### Worked example: substitution energy and change in volume per atom of point defects in crystals that contain oxygen

In the table that follows, each of 13 point defects in crystals that contain oxygen is listed with its substitution energy and change in volume per atom, as calculated in VASP with r2SCAN.

| crystal | crystal structure | defect | substitution energy (eV) | change in volume (%) |
|---|---|---|---|---|
| TaVO5 | Pnma | Ti-doped, cell of 28 atoms | 0.80 | 1.4 |
| CdO | rock salt | S-doped, cell of 32 atoms | 1.95 | 3.2 |
| LaTi2BiO6 | R32 | N-doped, cell of 30 atoms | 2.18 | 0.1 |
| GeO2 | P4_2/mnm | Cl-doped, cell of 24 atoms | 5.76 | 8.6 |
| SrCaTi2O6 | I-42m | Pb-doped, cell of 40 atoms | 4.72 | 0.3 |
| LaYAl2O6 | R32 | Ba-doped, cell of 40 atoms | 4.48 | 1.7 |
| Ba2AlSbO6 | Fm-3m | Zn-doped, cell of 40 atoms | 5.45 | 2.3 |
| ZrSiO4 | I4_1/amd | Sb-doped, cell of 36 atoms | 8.40 | 4.3 |
| La2O3 | Ia-3 | Lu-doped, cell of 40 atoms | 0.00 | -1.6 |
| La2CuO4 | I4/mmm | Se-doped, cell of 35 atoms | 5.73 | 4.1 |
| K2BaMgP2O8 | P-3m1 | Sn-doped, cell of 42 atoms | 7.75 | 4.5 |
| Al4Bi2O9 | Pbam | Pb-doped, cell of 30 atoms | 1.58 | -0.1 |
| Li2TaNbO6 | R3 | Mn-doped, cell of 40 atoms | 2.35 | 1.7 |

The change in volume per atom ranges from -1.6 % for Lu-doped La2O3 up to 8.6 % for Cl-doped GeO2. If we order the crystals by change in volume per atom, the substitution energy mostly increases along the list, so a larger change in volume per atom tends to come with a higher substitution energy. S-doped CdO and Pb-doped SrCaTi2O6 go against this tendency. S-doped CdO has the larger change in volume per atom (3.2 % against 0.3 %), yet its substitution energy is lower: 1.95 eV against 4.72 eV. Each defect is neutral, and its energy is calculated for atoms exchanged with the pure elements.